# Density, volume per atom and density of states near the Fermi level computed for crystals of space group P4/mmm

For 9 crystals of space group P4/mmm, the density, volume per atom and density of states near the Fermi level were calculated at the PBEsol level using VASP. The results are collected in the following table. The mean atomic mass is not a result of the calculations. It follows directly from the chemical formula.

```
crystal,density (g/cm³),mean atomic mass (u),volume per atom (Å³),DOS within 0.2 eV of the Fermi level (states/eV per atom)
La6MgIn,6.5,121.57,31.1,1.302
NaPb,7.0,115.09,27.5,0.442
LaGa5Co,7.2,78.07,18.0,0.348
PtRhW6,19.0,175.13,15.3,0.872
CdAuPd6,12.9,118.49,15.3,1.047
MnAl2Ir,9.7,75.28,12.9,0.522
AlCo2Ir,11.9,84.27,11.8,1.187
ZnGa2GeO6,5.8,37.34,10.7,0.383
ScBN2,3.8,20.95,9.1,0.156
```

As a rule, though not without exception, a crystal with a larger volume per atom also has a higher mean atomic mass. Compare NaPb and PtRhW6: the volume per atom is 27.5 Å³ for NaPb and 15.3 Å³ for PtRhW6, so NaPb has the larger volume per atom. Its mean atomic mass, however, is lower: 115.09 u against 175.13 u. Reading down the volume per atom column, the largest value is that of La6MgIn, 31.1 Å³, and the smallest value is that of ScBN2, 9.1 Å³.